Results for point defects in crystals that contain sulfur: defect formation energy, gap between filled and empty levels and outward shift of the neighbours

Every value in the table below is a calculated one: VASP was used with rev-vdW-DF2 to obtain the defect formation energy, gap between filled and empty levels and outward shift of the neighbours of 15 point defects in crystals that contain sulfur.

\begin{tabular}{lrrrrr}
\hline
crystal & crystal structure & defect & defect formation energy (eV) & gap between filled and empty levels (eV) & mean outward shift of neighbours (Å) \\
\hline
W3MoSe3S5 & Pm & S-on-Se antisite (next to 3 W), cell of 24 atoms & -0.62 & 0.928 & -0.02 \\
GeSnSeS & Pm & Se-on-S antisite (next to 3 Sn), cell of 32 atoms & 0.28 & 0.545 & 0.08 \\
W2Mo2Te5S3 & Pm & Te-on-S antisite (site 2 of 3), cell of 24 atoms & 1.18 & 0.420 & 0.07 \\
PtSnSe2S2 & P3m1 & S vacancy (next to 3 Sn), cell of 23 atoms & 1.55 & 0.380 & 0.02 \\
PdPtSe2S2 & P2\_1/c & Se-on-Pd antisite, cell of 24 atoms & 1.59 & 0.198 & 0.19 \\
W2TeSeS2 & P3m1 & Te vacancy, cell of 23 atoms & 1.64 & 0.246 & -0.10 \\
PtSnS4 & P3m1 & S-on-Pt antisite, cell of 24 atoms & 2.36 & 0.080 & 0.08 \\
WMoTe2S2 & P-6m2 & Mo vacancy, cell of 23 atoms & 2.53 & 0.000 & -0.08 \\
MoSeS & P6\_3mc & Se vacancy, cell of 23 atoms & 2.81 & 0.195 & -0.04 \\
WSeS & P6\_3mc & Se vacancy, cell of 23 atoms & 2.86 & 0.403 & -0.07 \\
W3Se2S4 & Cm & S vacancy (site 3 of 4), cell of 26 atoms & 3.43 & 0.626 & -0.03 \\
Sr2Pb2SO3 & Fmm2 & O vacancy (site 1 of 2), cell of 31 atoms & 3.65 & 0.075 & 0.09 \\
W2Te2SeS & P3m1 & S vacancy, cell of 23 atoms & 4.04 & 0.083 & -0.03 \\
Mo4Te3Se2S3 & Cm & Mo vacancy (next to 2 S, 2 Se and 2 Te), cell of 23 atoms & 4.38 & 0.042 & -0.02 \\
W3MoS8 & Pmm2 & S-on-W antisite (site 1 of 3), cell of 24 atoms & 5.69 & 0.164 & 0.03 \\
\hline
\end{tabular}

The defect formation energy and the outward shift of the neighbours seem to vary independently in this set of crystals, with no clear pattern linking them. We treat every defect as neutral, and the defect energies assume that atoms are exchanged with the pure elements.